What this table holds is the band gap, elastic constant C12, Young's modulus and elastic constant C44 of 6 crystals that contain gold. None of it is measured: every value comes from r2SCAN+D3(BJ) calculations run in VASP.

\begin{tabular}{lrrrrr}
\hline
crystal & structure & band gap (eV) & C12 (GPa) & Young's modulus (GPa) & C44 (GPa) \\
\hline
AuCl & P4\_2/ncm & 2.2 & 22 & 17.84 & 9 \\
AuBr & P4\_2/ncm & 1.9 & 19 & 20.21 & 9 \\
AuI & P4\_2/ncm & 1.7 & 9 & 18.38 & 9 \\
In2Au & antifluorite & 0.0 & 62 & 63.60 & 27 \\
Al2Au & antifluorite & 0.0 & 102 & 123.42 & 59 \\
Ga2Au & antifluorite & 0.0 & 84 & 28.64 & 10 \\
\hline
\end{tabular}

In AuCl 2.2 eV, AuBr 1.9 eV, AuI 1.7 eV, one element steps down its group while the rest stay put, and each step lowers the band gap. Looking across the table, a larger band gap tends to come with a lower Young's modulus. An exception is AuBr: its band gap is larger than that of AuI (1.9 eV against 1.7 eV), yet its Young's modulus is higher (20.21 GPa against 18.38 GPa).